# Computed effective electron mass and density for a set of crystals that contain oxygen

For 14 crystals that contain oxygen we collect here the effective electron mass and density, obtained from calculations with r2SCAN in VASP 6.6.1.

```
crystal	electron mass (mₑ)	density (g/cm³)
SiO2 (Fddd)	0.52	2.436
Na3SbO4 (P-43n)	0.43	3.560
Sr2OF2 (Cmmm)	0.56	4.490
ZrSiGe2O6 (P4/mmm)	0.24	5.095
Zn4SiSnO8 (I-4)	0.29	5.133
BaSrMn2O6 (P-3m1)	0.95	5.441
Zr2HfTiO8 (C222)	0.94	5.502
SrPbO3 (P6_3mc)	0.41	6.124
Zn2SnO4 (Pbam)	0.21	6.407
NaSr2AuO4 (P4/mmm)	0.67	6.438
LuYAl2O6 (R32)	1.14	6.880
LaTaO4 (P2/c)	1.63	7.691
LuYO3 (P3m1)	0.81	8.003
AlBiO3 (cubic perovskite)	0.21	8.891
```

- The density does not follow the effective electron mass in any recognisable way across this set.
- Of the crystals in the table, AlBiO3 has the highest density, at 8.891 g/cm³, and SiO2 the lowest, at 2.436 g/cm³.
- Averaged over the 3 crystals that contain silicon, the density is 4.221 g/cm³, compared with 6.312 g/cm³ for the remaining ones.